Using VASP with CAM-B3LYP, we calculated the band gaps of 9 crystals that contain nitrogen. The table summarizes the values. Before these calculations, the structures were relaxed with HSE06. No calculation was needed for the mean atomic mass, since it follows from the formula.

| crystal | structure | band gap (eV) | mean atomic mass (u) |
|---|---|---|---|
| Sn3N4 | P6_3/m | 4.449 | 58.88 |
| SiSn5N8 | Pm | 4.905 | 52.41 |
| Si3Sn3N8 | Pm | 6.179 | 39.46 |
| B2AsN | P-4m2 | 3.872 | 27.64 |
| Si5SnN8 | Pm | 7.873 | 26.51 |
| Na4P3C4N | Amm2 | 6.271 | 20.58 |
| Na4P3C4N | Pmm2 | 6.314 | 20.58 |
| Na4P3C4N | Fmm2 | 6.863 | 20.58 |
| Si3N4 | P6_3/m | 9.167 | 20.04 |

- The mean atomic mass and the band gap mostly move in opposite directions. A crystal with a higher mean atomic mass usually has a smaller band gap.
- Comparing SiSn5N8 with B2AsN shows an exception. The mean atomic mass of SiSn5N8 is higher (52.41 u against 27.64 u), while its band gap is larger (4.905 eV against 3.872 eV).
- The mean band gap is 7.031 eV for the 4 crystals that contain silicon, and 5.554 eV for all the others.
- At the upper end of the band gap values is Si3N4, with 9.167 eV. At the lower end is B2AsN, with 3.872 eV.